# Computed band gap, mean nearest-neighbour distance and density for crystals that contain chlorine

Calculations with PBE+D3 in CP2K 2026.2 yield the band gap, mean nearest-neighbour distance and density of the 8 crystals that contain chlorine in the table. Unlike the other columns, the mean atomic mass is fixed by the formula alone.

\begin{tabular}{lrrrrr}
\hline
crystal & structure & band gap (eV) & mean nearest-neighbour distance (Å) & density (g/cm³) & mean atomic mass (u) \\
\hline
CsPbIBrCl & Pmmm & 1.37 & 3.20 & 4.460 & 116.47 \\
CsPbCl3 & cubic perovskite & 2.03 & 3.09 & 3.998 & 89.29 \\
CsRbIn2BrCl5 & Imm2 & 1.14 & 2.88 & 3.448 & 70.52 \\
CaCdCl4 & C2/m & 3.64 & 2.69 & 3.083 & 49.05 \\
CsRbBrCl & P4/mmm & 4.28 & 3.55 & 3.068 & 83.43 \\
NaInCl4 & C2/m & 3.03 & 2.59 & 2.977 & 46.60 \\
NaLiBrCl & R3m & 4.58 & 2.71 & 2.834 & 36.32 \\
KClO4 & F-43m & 4.83 & 1.77 & 2.151 & 23.09 \\
\hline
\end{tabular}

In the table, the largest mean nearest-neighbour distance belongs to CsRbBrCl (3.55 Å) and the smallest mean nearest-neighbour distance to KClO4 (1.77 Å). Where the mean nearest-neighbour distance is larger, the mean atomic mass is mostly higher too. A counterexample is CsRbBrCl, whose mean nearest-neighbour distance of 3.55 Å is larger than the 3.20 Å of CsPbIBrCl, while its mean atomic mass, 83.43 u, is lower than the 116.47 u found for CsPbIBrCl. Such calculations leave open whether each crystal here can actually be made, and a few are known only on paper.